Maximum atomic spin moment, maximum gap near the Fermi level and defect formation energy computed for point defects in crystals that contain boron

The table lists 8 point defects in crystals that contain boron with their maximum atomic spin moment, maximum gap near the Fermi level and defect formation energy. Every value comes from my PBEsol calculations in VASP 6.6.1.

\begin{tabular}{lrrrrr}
\hline
crystal & crystal structure & defect & max. spin moment of an atom (μB) & max. gap near the Fermi level (eV) & defect formation energy (eV) \\
\hline
LiSiBO4 & I-4 & B-on-Si antisite, cell of 35 atoms & 0.15 & 6.2 & 4.1 \\
BN & Cmc2\_1 & N vacancy, +1\% biaxial strain in the (11-20) plane, cell of 31 atoms & 0.33 & 3.4 & 8.1 \\
BaInBO3F2 & P-62c & B vacancy, cell of 47 atoms & 0.60 & 2.6 & 10.6 \\
Al3BN4 & P-42m & Al vacancy (site 2 of 2), +2.4\% biaxial strain in the (001) plane, cell of 31 atoms & 0.42 & 2.3 & 7.7 \\
Al2B3N5 & C2 & B vacancy (site 2 of 2), cell of 29 atoms & 0.43 & 2.3 & 7.6 \\
B6PN5 & P31m & N interstitial, cell of 37 atoms & 0.30 & 2.2 & 5.8 \\
AlGaB4N6 & Pm & N vacancy (site 3 of 6), cell of 23 atoms & 0.26 & 2.2 & 2.6 \\
Na3BN2 & P2\_1/c & Na vacancy (4-fold site), cell of 23 atoms & 0.12 & 1.8 & 2.5 \\
\hline
\end{tabular}

I see a general trend: a larger maximum atomic spin moment usually comes with a higher defect formation energy. I'd point out the B vacancy in Al2B3N5 and the N vacancy in BN as a counterexample. The B vacancy in Al2B3N5 has a maximum atomic spin moment of 0.43 μB and the N vacancy in BN one of 0.33 μB, while their defect formation energies are 7.6 eV and 8.1 eV, so the defect formation energy of the B vacancy in Al2B3N5 is lower. The spread in defect formation energy is set by the B vacancy in BaInBO3F2, at 10.6 eV, and the Na vacancy in Na3BN2, at 2.5 eV.

The defects are neutral, and their energies are for atoms exchanged with the pure elements.